# Calculated distance to the site's neighbours, change in volume per atom and density of states near the Fermi level of point defects in crystals that contain carbon

The table that follows reports the distance to the site's neighbours, change in volume per atom and density of states near the Fermi level of 8 point defects in crystals that contain carbon, each calculated with PBEsol in the unnamed code.

```
crystal   crystal structure                                                               defect  mean distance to neighbours (Å)  change in volume (%)  DOS within 0.4 eV of the Fermi level (states/eV per atom)
TiVC2                P4/mmm                                           Sc-doped, cell of 32 atoms                           2.1536                 1.163                                                      0.391
NbWCN                  Pmm2  Hf-doped, −4.5% biaxial strain in the (010) plane, cell of 32 atoms                           2.1999                 0.891                                                      0.201
Hf5VC2N4                 Cm                                           Ta-doped, cell of 36 atoms                           2.2149                -0.368                                                      0.309
Nb4SiC3            P6_3/mmc                                                             4.17% Hf                           2.2180                 0.487                                                      0.401
Si3Ge2C                  Cm                                            P-doped, cell of 36 atoms                           2.3732                 3.265                                                      0.145
Hf3CN2                 Immm                                            P-doped, cell of 30 atoms                           2.4234                 2.862                                                      0.265
Si2GeC                 P3m1                                           Sb-doped, cell of 36 atoms                           2.4722                 1.647                                                      0.258
Ga2Mo2C            P6_3/mmc                                           Si-doped, cell of 40 atoms                           2.8345                -0.194                                                      0.403
```

The values of the density of states near the Fermi level span from 0.145 states/eV per atom, found for P-doped Si3Ge2C, to 0.403 states/eV per atom, found for Si-doped Ga2Mo2C. There is a broad tendency for the change in volume per atom to be smaller in crystals whose density of states near the Fermi level is higher. The trend does not hold for Nb4SiC3 with 4.17% Hf and Ta-doped Hf5VC2N4. Although the density of states near the Fermi level of Nb4SiC3 with 4.17% Hf, 0.401 states/eV per atom, is higher than that of Ta-doped Hf5VC2N4, 0.309 states/eV per atom, its change in volume per atom is larger, at 0.487 % against -0.368 %. The same kind of exception also appears for P-doped Hf3CN2 and Hf-doped NbWCN, where the higher density of states near the Fermi level belongs to P-doped Hf3CN2 (0.265 states/eV per atom against 0.201 states/eV per atom) and yet the change in volume per atom of P-doped Hf3CN2 is larger, at 2.862 % compared with 0.891 % for Hf-doped NbWCN.